I ran 12 crystals that contain vanadium through SIESTA 5.4.2 at the LDA level. The table gives their degrees of spin polarisation near the Fermi level. The structures were relaxed first, with r2SCAN. These calculations used them as they were. I didn't calculate the mean atomic mass. It's taken from the formula of each crystal.

```
crystal     structure  degree of spin polarisation (%)  mean atomic mass (u)
VAg8           I4/mmm                             49.6                101.54
VCu8           I4/mmm                             37.7                 62.15
TiVPb2O6       P4/mmm                             48.3                 60.92
V2Co4Si3Ge       Amm2                             17.9                 49.45
HfVO4          P4/mmm                            100.0                 48.90
BaSrZrVO6       F-43m                             76.4                 46.31
ZrVN2          P4/mmm                             40.8                 42.55
Sr2VO4         I4/mmm                             80.6                 41.45
ZrTi2VN4         C2/m                              3.5                 36.74
Ti3VN4          Pm-3m                             11.0                 31.32
V2O3             R-3c                             58.0                 29.98
VO2            rutile                             73.2                 27.65
```

Of all these crystals, HfVO4 has the highest degree of spin polarisation near the Fermi level and ZrTi2VN4 the lowest. The values are 100.0 % and 3.5 %. Sorting by degree of spin polarisation near the Fermi level doesn't put the mean atomic masses in any clear order. The mean degree of spin polarisation near the Fermi level is 72.8 % for the 6 crystals that contain oxygen. For all others it is 26.8 %.